### Table of ionisation energy, electron affinity and band gap for films with (11-20) faces

The following table gives ionisation energy, electron affinity and band gap for 9 films with (11-20) faces. The values were obtained with LDA, as implemented in SIESTA. Before these calculations, all structures had been relaxed with HSE06.

```
crystal            crystal structure    film  ionisation energy (eV)  electron affinity (eV)  band gap (eV)
Mg3N2(11-20)                    R-3c   8.1 Å                     2.7                     2.2            0.6
CuScO2(11-20)                   R-3m   4.8 Å                     4.4                     2.3            2.1
BaMg2As2(11-20)                P-3m1  13.4 Å                     3.9                     2.7            1.3
RbGaSbH(11-20)                  P3m1   6.5 Å                     3.7                     2.7            1.0
MgSnPbSe3(11-20)                P3m1   8.3 Å                     4.9                     3.6            1.3
Zn2Cd2SeS3(11-20)                R3m   8.0 Å                     6.0                     4.1            1.9
ZnInAsTe(11-20)                  R3m   8.6 Å                     5.2                     4.1            1.1
ZnInAsSe(11-20)                  R3m   8.3 Å                     5.4                     4.1            1.3
ZnHgS2(11-20)                    R3m   5.9 Å                     6.0                     4.3            1.8
```

Averaged over the 4 crystals that contain zinc, the ionisation energy is 5.7 eV, compared with 3.9 eV for the rest. As a tendency, the electron affinity is larger for the crystals with a higher ionisation energy. CuScO2(11-20) does not follow this tendency: its ionisation energy is higher than that of RbGaSbH(11-20) (4.4 eV compared with 3.7 eV), yet its electron affinity is smaller (2.3 eV compared with 2.7 eV).